Sheets that contain iodine and their calculated energy above the bulk and mean nearest-neighbour distance

Listed here are 13 sheets that contain iodine together with their energy above the bulk and mean nearest-neighbour distance, which were computed with rev-vdW-DF2 using VASP.

```json
[
  {"crystal": "CrPI", "form": "2 layers", "energy above the bulk (J/m²)": 0.440, "mean nearest-neighbour distance (Å)": 2.5026},
  {"crystal": "GeSnPI", "form": "single layer", "energy above the bulk (J/m²)": 0.282, "mean nearest-neighbour distance (Å)": 2.6482},
  {"crystal": "NiI2", "form": "2 layers", "energy above the bulk (J/m²)": 0.254, "mean nearest-neighbour distance (Å)": 2.7216},
  {"crystal": "Ag2IBr", "form": "3 layers", "energy above the bulk (J/m²)": 0.237, "mean nearest-neighbour distance (Å)": 2.7836},
  {"crystal": "LiAgReI6", "form": "single layer", "energy above the bulk (J/m²)": 0.239, "mean nearest-neighbour distance (Å)": 2.7927},
  {"crystal": "FeI2", "form": "4 layers", "energy above the bulk (J/m²)": 0.252, "mean nearest-neighbour distance (Å)": 2.8031},
  {"crystal": "GeIBr", "form": "single layer", "energy above the bulk (J/m²)": 0.222, "mean nearest-neighbour distance (Å)": 2.8990},
  {"crystal": "SrPbPI", "form": "single layer", "energy above the bulk (J/m²)": 0.445, "mean nearest-neighbour distance (Å)": 2.9930},
  {"crystal": "PbIBr", "form": "single layer", "energy above the bulk (J/m²)": 0.185, "mean nearest-neighbour distance (Å)": 3.1233},
  {"crystal": "Tl2ICl", "form": "2 layers", "energy above the bulk (J/m²)": 0.293, "mean nearest-neighbour distance (Å)": 3.1298},
  {"crystal": "InI", "form": "single layer", "energy above the bulk (J/m²)": 0.348, "mean nearest-neighbour distance (Å)": 3.2262},
  {"crystal": "PbI2", "form": "4 layers", "energy above the bulk (J/m²)": 0.172, "mean nearest-neighbour distance (Å)": 3.2450},
  {"crystal": "TlI", "form": "3 layers", "energy above the bulk (J/m²)": 0.329, "mean nearest-neighbour distance (Å)": 3.3134}
]
```

Of all the crystals in the table, SrPbPI shows the highest energy above the bulk (0.445 J/m²) and PbI2 the lowest (0.172 J/m²). The values give no clear sign that the energy above the bulk depends on the mean nearest-neighbour distance here. The 3 crystals that contain phosphorus have a mean energy above the bulk of 0.389 J/m², while the remaining ones average 0.253 J/m².